## Calculated bulk modulus and longitudinal speed of sound for crystals of four elements

Quantum ESPRESSO 7.5 was used with PBEsol to calculate bulk modulus and longitudinal speed of sound. The calculations cover 10 crystals of four elements. The table below gives the results.

```
crystal,structure,bulk modulus (GPa),longitudinal speed of sound (km/s)
SrCaTi2O6,Fm-3m,188,8.628
ZrHfGe2O8,I-4,229,6.989
LaNbGe2O8,I-4m2,176,6.839
V4Co4SiGe3,P-43m,199,6.829
MgGa4CdO8,F-43m,175,6.657
Sr2TaGaO6,Fm-3m,178,6.601
MgZnSn2O6,R3,157,6.258
Na2TaNbO6,R3,130,6.139
Ba2ZnWO6,Fm-3m,146,5.441
K4Li4TeS3,I4mm,26,4.429
```

The highest bulk modulus in the table is that of ZrHfGe2O8, 229 GPa. The lowest is that of K4Li4TeS3, 26 GPa. As a rule, the bulk modulus is higher in crystals whose longitudinal speed of sound is higher. SrCaTi2O6 and ZrHfGe2O8 are an example of an exception. Although the longitudinal speed of sound of SrCaTi2O6 is higher, at 8.628 km/s against 6.989 km/s, its bulk modulus is lower, at 188 GPa against 229 GPa. The 3 crystals that contain germanium have a mean bulk modulus of 201 GPa. The other crystals have a mean bulk modulus of 143 GPa.